The table below lists the gap between filled and empty levels and maximum atomic spin moment of 11 point defects in crystals that contain oxygen, calculated with LAK in VASP. The relaxation of the structures was done separately, with r2SCAN, before these calculations.

```
crystal,crystal structure,defect,gap between filled and empty levels (eV),max. spin moment of an atom (μB)
BaO,rock salt,"Ba vacancy, cell of 31 atoms",0.00,0.26
Li2SiO3,Cmc2_1,"Li vacancy, cell of 47 atoms",0.00,0.21
AgReO4,I4_1/a,"Mo-doped, cell of 24 atoms",0.00,0.16
CrGaO3,R3c,12.5% Ge,0.00,3.07
TiCd2SnO6,R3,"Ti vacancy, cell of 39 atoms",0.00,0.63
LaGaO3,R-3c,16.7% P,0.02,0.34
Cd2SnO4,spinel,"Sn vacancy, cell of 27 atoms",0.06,0.73
ZrHf3O8,P-4m2,8.33% Ta,0.68,0.72
ScAlO3,R32,"Ge-doped, cell of 40 atoms",0.76,0.34
Y2TaNbO8,C2,6.25% P,1.33,0.34
Zn2PHO5,P-1,12.5% Sb,1.63,0.35
```

Knowing the maximum atomic spin moment of one of these crystals doesn't tell you much about its gap between filled and empty levels.